### Properties of point defects in crystals that contain oxygen: maximum atomic spin moment and gap between filled and empty levels

This table contains maximum atomic spin moment and gap between filled and empty levels of 8 point defects in crystals that contain oxygen, computed at the mBJ level with VASP. Structural relaxation had been carried out separately, with r2SCAN, prior to these calculations.

```
crystal    crystal structure                             defect  max. spin moment of an atom (μB)  gap between filled and empty levels (eV)
Mg2ZnO3                P-3m1       Zn vacancy, cell of 23 atoms                             0.268                                       0.0
BeTeO4                   I-4          B-doped, cell of 30 atoms                             0.036                                       0.0
Ba2ZnWO6               Fm-3m          V-doped, cell of 40 atoms                             0.155                                       0.0
Mg4SiSnO8              F-43m                            12.5% P                             0.477                                       0.0
Si3GeO8                 Cmmm         Bi-doped, cell of 24 atoms                             0.213                                       0.5
LuYTa2O8                  C2  Ta interstitial, cell of 25 atoms                             0.299                                       0.9
CaCu2O2             I4_1/amd                             25% Co                             1.958                                       1.6
Sc2SiGeO7                 Cm                            14.3% N                             0.616                                       3.8
```

Where the maximum atomic spin moment is larger, the gap between filled and empty levels is usually larger too. Not all crystals follow this pattern. For Mg4SiSnO8 with 12.5% P, the maximum atomic spin moment is 0.477 μB and thus larger than the 0.213 μB of Bi-doped Si3GeO8, while the gap between filled and empty levels of Mg4SiSnO8 with 12.5% P (0.0 eV) is smaller than that of Bi-doped Si3GeO8 (0.5 eV).